I computed the minimum direct gaps of 9 crystals of space group P3m1 at the HSEsol level with VASP, and the table below summarizes the values. The structures used here are those obtained from an earlier relaxation with PBEsol. Unlike the other columns, the mean atomic mass was not calculated but obtained from the formula.

| crystal | minimum direct gap (eV) | mean atomic mass (u) |
|---|---|---|
| Cd2HgTe3 | 0.706 | 134.70 |
| Cd2TeS | 0.841 | 96.12 |
| MgHgSe2 | 1.055 | 95.71 |
| LuCuIN | 2.536 | 94.86 |
| BeCdTeSe | 1.147 | 82.00 |
| BeCdSeS | 2.868 | 58.11 |
| AlBSbP | 1.890 | 47.63 |
| Y2ScAl3N6 | 3.530 | 32.31 |
| AlBP2 | 2.067 | 24.93 |

As a rule, though with some exceptions, I find a smaller minimum direct gap for crystals whose mean atomic mass is higher. For LuCuIN and AlBSbP, the trend is reversed: LuCuIN has the higher mean atomic mass of the two (94.86 u and 47.63 u), but the minimum direct gap of LuCuIN (2.536 eV) is larger than that of AlBSbP (1.890 eV). Although their mean atomic masses are almost equal, at 96.12 u for Cd2TeS and 94.86 u for LuCuIN, the minimum direct gap differs clearly: 0.841 eV against 2.536 eV.